Here you will find 16 point defects in crystals that contain silicon together with their maximum atomic spin moment and gap between filled and empty levels. Every value comes from an r2SCAN calculation run in the unnamed plane-wave code.

```
crystal,crystal structure,defect,max. spin moment of an atom (μB),gap between filled and empty levels (eV)
ZrSiO4,C2,16.7% Ga,0.398,1.478
SiN2,Pa-3,"Rh-doped, cell of 48 atoms",0.448,0.307
ZnSiN2,I-42d,"Li-doped, cell of 32 atoms",0.141,0.000
In2Si2O7,C2/m,"B-doped, cell of 44 atoms",0.557,0.821
Ca2SiO4,I4/mmm,"Sb-doped, cell of 35 atoms",0.224,0.336
Y2Si2O7,P2_1/m,"Ba-doped, cell of 44 atoms",0.341,0.550
Si3N4,P6_3/m,"C-doped, cell of 28 atoms",0.398,1.222
SiGe3Sn2N8,R3m,"Sn vacancy (4-fold site), cell of 27 atoms",0.688,0.000
SiS2,I-42d,"Bi-doped, cell of 48 atoms",0.138,0.315
SnSiO4,I-4,"Sb-doped, cell of 30 atoms",0.106,0.130
SiO2,I-42d,25% Bi,0.306,0.928
HfSiC2,R3m,"Si vacancy, cell of 27 atoms",0.309,0.000
Zn2SiSnO6,R3,"Ag-doped, cell of 40 atoms",0.410,0.000
MgSiN2,Pna2_1,12.5% Se,0.079,0.671
BaSi2,Pnma,3.12% Cl,0.124,0.546
CaSiO3,cubic perovskite,"H-doped, cell of 40 atoms",0.121,0.722
```

Although SiO2 with 25% Bi and the Si vacancy in HfSiC2 match closely in maximum atomic spin moment, at 0.306 μB and 0.309 μB, they differ clearly in gap between filled and empty levels, at 0.928 eV and 0.000 eV. For these crystals, maximum atomic spin moment and gap between filled and empty levels vary largely independently of each other. The 3 crystals that contain tin have a mean gap between filled and empty levels of 0.043 eV. The others average 0.607 eV.